The table below gives the formation energy, volume per atom, density and density of states near the Fermi level of 8 crystals that contain rhenium, calculated with optB86b-vdW in VASP 6.6.1.

```
crystal    structure  formation energy (eV/atom)  volume per atom (Å³)  density (g/cm³)  DOS within 0.2 eV of the Fermi level (states/eV per atom)
Pt3Re         I4/mmm                     -0.0490                 15.06           21.265                                                        0.7
ReW        CsCl type                      0.0993                 15.43           19.913                                                        0.9
Re2W3           R-3m                      0.0748                 15.45           19.857                                                        0.7
Re3SnC         Pm-3m                      0.4911                 14.29           16.024                                                        1.1
ReGe2         I4/mmm                      0.1958                 15.30           11.992                                                        0.6
Ni2ReSi      Heusler                      0.1067                 12.04           11.431                                                        1.2
ReAsF          P-6m2                     -0.1806                 14.85           10.443                                                        0.7
ReMoSe2S2      P-6m2                     -0.5712                 18.69            7.466                                                        0.4
```

In most cases, a crystal whose volume per atom is larger has a lower density of states near the Fermi level. Compare ReW with Pt3Re: the volume per atom is 15.43 Å³ for ReW and 15.06 Å³ for Pt3Re, so ReW has the larger volume per atom. Its density of states near the Fermi level, however, is higher, 0.9 states/eV per atom against 0.7 states/eV per atom. The largest volume per atom in the table belongs to ReMoSe2S2, at 18.69 Å³, and the smallest to Ni2ReSi, at 12.04 Å³.